The table below lists the maximum zone-centre phonon frequency without LO shift, formation energy, bulk modulus and volume per atom of 17 crystals that contain aluminium, as calculated with PET-OMAD-S+D3(BJ) in UPET 0.3.1.

```
crystal              max. phonon at Γ, no LO shift (cm⁻¹)  formation energy (eV/atom)  bulk modulus (GPa)  volume per atom (Å³)
Al2BSbAs2 (I-4m2)                                     566                       0.100               77.15                 20.76
Al2In4B2Sb3As5 (P1)                                   570                       0.089               65.11                 23.94
Al2GaIn3Sb6 (Cm)                                      315                       0.000               49.53                 30.55
Al2In5As6N (Imm2)                                     401                      −0.112               70.14                 23.79
AlGaIn4As6 (P3m1)                                     355                      −0.163               62.89                 25.58
AlGa3B4P4N4 (P-6m2)                                   979                      −0.171              108.02                 13.96
AlIn2AsP2 (P3m1)                                      385                      −0.215               70.70                 23.84
Al3In2P5 (Imm2)                                       448                      −0.359               79.83                 21.69
Al3InAs2N2 (C2)                                       656                      −0.587              115.01                 16.24
Al4TeSeS2 (P3m1)                                      469                      −0.602               36.67                 23.00
Al2Ga3InN6 (Cm)                                       731                      −0.832              182.25                 11.50
YAl2GaN4 (P-42m)                                      697                      −1.190              169.44                 12.16
Sc2AlInN4 (P3m1)                                      725                      −1.257              147.76                 13.20
YAl4N5 (I4/m)                                         765                      −1.396              229.60                  9.50
Sc2Al3InN6 (P-3m1)                                    744                      −1.401              230.18                  9.72
Sc2Al3GaN6 (Cm)                                       756                      −1.434              228.18                  9.33
Y2ScAlN4 (P2/m)                                       665                      −1.763              187.64                 11.76
```

The bulk modulus and the volume per atom move in opposite directions in most cases, though not in every pair of crystals. Al2In4B2Sb3As5 departs from this trend. Its bulk modulus is higher than that of Al4TeSeS2 (65.11 GPa against 36.67 GPa), yet its volume per atom is larger (23.94 Å³ against 23.00 Å³). Of the crystals listed, Sc2Al3InN6 has the highest bulk modulus, at 230.18 GPa, and Al4TeSeS2 the lowest bulk modulus, at 36.67 GPa.